Calculated minimum optical phonon frequency and mean nearest-neighbour distance for crystals that contain phosphorus

For 6 crystals that contain phosphorus I computed the minimum optical phonon frequency and mean nearest-neighbour distance using rSCAN as implemented in VASP. The values are collected below.

```
crystal  structure  min. optical phonon at Γ (cm⁻¹)  mean nearest-neighbour distance (Å)
NbP         I4_1md                            182.1                                2.544
GaBP2        P-4m2                            165.0                                2.111
InBP2        P-4m2                            134.0                                2.179
GaInP2        P3m1                             94.7                                2.412
InP       wurtzite                             65.5                                2.553
In2AsP       P-4m2                             56.7                                2.586
```

NbP has the highest minimum optical phonon frequency in the table, 182.1 cm⁻¹, and In2AsP the lowest, 56.7 cm⁻¹. On the whole, the minimum optical phonon frequency is lower where the mean nearest-neighbour distance is larger. An exception I find is NbP, whose mean nearest-neighbour distance (2.544 Å) is larger than that of InBP2 (2.179 Å) while its minimum optical phonon frequency (182.1 cm⁻¹) is higher than that of InBP2 (134.0 cm⁻¹). I note that NbP and InP share nearly the same mean nearest-neighbour distance (2.544 Å, 2.553 Å) but differ clearly in minimum optical phonon frequency (182.1 cm⁻¹, 65.5 cm⁻¹).